## Computed band gaps for crystals that contain oxygen

The 13 crystals that contain oxygen in the table below were treated with rev-vdW-DF2 in CP2K, and their calculated band gaps are listed. Structural relaxation had been performed separately, using PBE, before the properties were calculated. The mean atomic mass given in the table is derived from the composition alone and is not a result of the calculations.

\begin{tabular}{lrr}
\hline
crystal & band gap (eV) & mean atomic mass (u) \\
\hline
K3PtO2 (P4\_2/mnm) & 0.000 & 57.40 \\
BaAgO2 (Cmcm) & 0.000 & 69.30 \\
HfGe3O8 (C2/m) & 1.637 & 43.70 \\
ZrTi3O8 (C222) & 2.189 & 30.23 \\
BaSrHfTiO6 (Pmmm) & 2.263 & 54.73 \\
Sr2ZrSnO6 (P4/mbm) & 2.622 & 48.12 \\
ScAlGaInO6 (R3) & 3.049 & 35.25 \\
Al2SiGeO7 (Cm) & 3.387 & 24.24 \\
BaSrHf2O6 (P4/mmm) & 3.602 & 67.79 \\
LaNbO4 (I4\_1/a) & 4.110 & 49.30 \\
Ba2CdB6O12 (R-3) & 4.209 & 30.66 \\
HfO2 (Pca2\_1) & 4.368 & 70.16 \\
Si3GeO8 (P-4m2) & 4.578 & 23.74 \\
\hline
\end{tabular}

No clear relationship between the mean atomic mass and the band gap is apparent in this table. Although their mean atomic masses are nearly equal, at 30.23 u for ZrTi3O8 and 30.66 u for Ba2CdB6O12, the two crystals differ markedly in band gap: 2.189 eV against 4.209 eV.